For 10 point defects in crystals that contain hafnium, substitution energy and distance to the site's neighbours were calculated with r2SCAN, using VASP 6.6.1. The table gives the results.

| crystal | crystal structure | defect | substitution energy (eV) | mean distance to neighbours (Å) |
|---|---|---|---|---|
| HfZn2 | cubic Laves | Mo-doped, cell of 24 atoms | 0.269 | 2.99 |
| HfVO4 | Pmn2_1 | W-doped, cell of 24 atoms | 0.859 | 1.94 |
| HfIr3 | Cu3Au type | Sc-doped, cell of 32 atoms | 0.901 | 2.79 |
| SrHfB2C2 | P-3m1 | N-doped, cell of 24 atoms | 0.993 | 1.75 |
| HfTiSi3Ge | Cm | Mo-doped, cell of 24 atoms | 1.647 | 2.69 |
| Hf4CN3 | R-3m | B-doped, cell of 32 atoms | 2.331 | 2.29 |
| MgHfB4 | Pmmm | Ag-doped, cell of 24 atoms | 2.479 | 2.56 |
| ZrHf2N2 | R3m | H-doped, cell of 35 atoms | 3.780 | 2.33 |
| HfTa2C3 | I4/mmm | Mn-doped, cell of 30 atoms | 3.902 | 2.22 |
| HfH2 | I4/mmm | Sn-doped, cell of 48 atoms | 4.532 | 2.39 |

Of all entries, Sn-doped HfH2 shows the highest substitution energy (4.532 eV) and Mo-doped HfZn2 the lowest (0.269 eV). Across these crystals, distance to the site's neighbours does not follow substitution energy in any clear way. For these energies, the defects carry no charge and atoms are exchanged with the pure elements.